What the table holds is the surface energy and mean nearest-neighbour distance of 11 films that contain aluminium, and every value comes from a PET-OMat-S calculation run in UPET.

| crystal | crystal structure | film | surface energy (J/m²) | mean nearest-neighbour distance (Å) |
|---|---|---|---|---|
| Sc3AlN4(11-20) | R-3m | 7.8 Å | 2.582 | 2.08 |
| Ti4AlCoN2(11-20) | P-6m2 | 5.9 Å | 2.048 | 2.12 |
| AlCo(001) | P2_13 | 4.6 Å | 1.739 | 2.30 |
| Al2GaAs2P(100) | Imm2 | 9.9 Å | 0.711 | 2.42 |
| Al3Ni2(11-20) | P-3m1 | 4.0 Å | 1.599 | 2.43 |
| AlTlAsP(010) | Pm | 14.6 Å | 0.408 | 2.47 |
| Al3NiPt(11-20) | P3m1 | 6.2 Å | 1.433 | 2.47 |
| AlGa4As5(100) | I-4 | 13.5 Å | 0.859 | 2.50 |
| AlIn2Sb2As(100) | Imm2 | 8.8 Å | 0.397 | 2.62 |
| Al3Cu(010) | C2/m | 4.2 Å | 1.087 | 2.67 |
| Al3In(100) | I4/mmm | 6.3 Å | 0.552 | 2.95 |

Nothing in the table has a mean nearest-neighbour distance above that of Al3In(100), 2.95 Å, or below that of Sc3AlN4(11-20), 2.08 Å. As a rough rule in this table, a larger mean nearest-neighbour distance goes along with a lower surface energy, with some exceptions. Take Al3Cu(010) and AlTlAsP(010), though. The mean nearest-neighbour distance of Al3Cu(010) is larger, 2.67 Å to 2.47 Å, but its surface energy, at 1.087 J/m², is higher than the 0.408 J/m² of AlTlAsP(010). Next, Al3NiPt(11-20) and Al2GaAs2P(100) give us one more exception. Even though Al3NiPt(11-20) has the larger mean nearest-neighbour distance (2.47 Å, compared with 2.42 Å for Al2GaAs2P(100)), the surface energy of Al3NiPt(11-20) is higher, at 1.433 J/m² against 0.711 J/m². A pair worth pointing out is Al2GaAs2P(100) and Al3Ni2(11-20), whose mean nearest-neighbour distance is nearly equal at 2.42 Å and 2.43 Å while their surface energy clearly isn't, at 0.711 J/m² and 1.599 J/m².